This table gives calculated values of the lattice parameter b, band gap and lattice parameter a for 13 crystals of space group P2 that contain oxygen. All values come from PBEsol calculations run in GPAW 26.7.0.

| crystal | b (Å) | band gap (eV) | a (Å) |
|---|---|---|---|
| Zr2TiSi3O12 | 5.74 | 4.196 | 5.5638 |
| SiGeO4 | 4.95 | 4.078 | 5.5583 |
| Na6BiSbO8 | 6.65 | 1.402 | 5.5582 |
| ZrHfSi2O8 | 5.36 | 3.642 | 5.2964 |
| Lu2TaNbO8 | 5.35 | 3.518 | 5.0445 |
| YScTa2O8 | 5.65 | 4.123 | 4.9562 |
| ZnCdW2O8 | 5.83 | 2.887 | 4.8253 |
| MgZrTa2O8 | 5.69 | 3.813 | 4.7969 |
| InCuW2O8 | 5.79 | 0.650 | 4.7883 |
| MgZnW2O8 | 5.70 | 3.060 | 4.6805 |
| MgZnMo2O8 | 5.70 | 2.361 | 4.6786 |
| AlCuW2O8 | 5.58 | 0.795 | 4.5509 |
| AlCuMo2O8 | 5.56 | 0.578 | 4.5351 |

In most cases, the crystals whose lattice parameter a is larger are also those whose band gap is larger. Not every pair fits. Take Na6BiSbO8 (lattice parameter a 5.5582 Å, band gap 1.402 eV) and MgZrTa2O8 (lattice parameter a 4.7969 Å, band gap 3.813 eV): Na6BiSbO8 has the larger lattice parameter a, yet its band gap is smaller.

If you split the table into the 3 crystals that contain silicon and the rest, the mean lattice parameter a is 5.4728 Å for the first group and 4.8415 Å for the second. The largest lattice parameter a in the table belongs to Zr2TiSi3O12 and the smallest lattice parameter a to AlCuMo2O8.